For 9 crystals that contain zirconium, the maximum atomic spin moments listed here were calculated with LDA, using VASP. The crystal structures had been relaxed with PBEsol before these calculations. The mean atomic mass is given by the chemical formula alone and was not calculated.

| crystal | max. spin moment of an atom (μB) | mean atomic mass (u) |
|---|---|---|
| ZrTiCoNiO6 (R3) | 2.5 | 35 |
| Zr3VO8 (Pm-3m) | 1.0 | 38 |
| Zr2CoNiO6 (R3) | 2.5 | 40 |
| ZrCrCN (P4/mmm) | 2.2 | 42 |
| ZrCoN2 (R-3m) | 0.5 | 45 |
| ZrFe6Si5Ge (P-6m2) | 1.1 | 49 |
| ZrMnSi2 (Pmn2_1) | 1.0 | 51 |
| BaSrZrRuO6 (Pmmm) | 0.3 | 51 |
| Zr2TaCo3 (Cm) | 0.8 | 90 |

As a rule, the maximum atomic spin moment tends to be smaller where the mean atomic mass is higher. For ZrMnSi2, the mean atomic mass of 51 u exceeds the 45 u of ZrCoN2, yet its maximum atomic spin moment is larger, 1.0 μB against 0.5 μB, contrary to the trend. ZrCrCN and Zr3VO8 likewise run against the tendency, since ZrCrCN combines a higher mean atomic mass (42 u versus 38 u for Zr3VO8) with a maximum atomic spin moment of 2.2 μB, which is larger than the 1.0 μB found for Zr3VO8.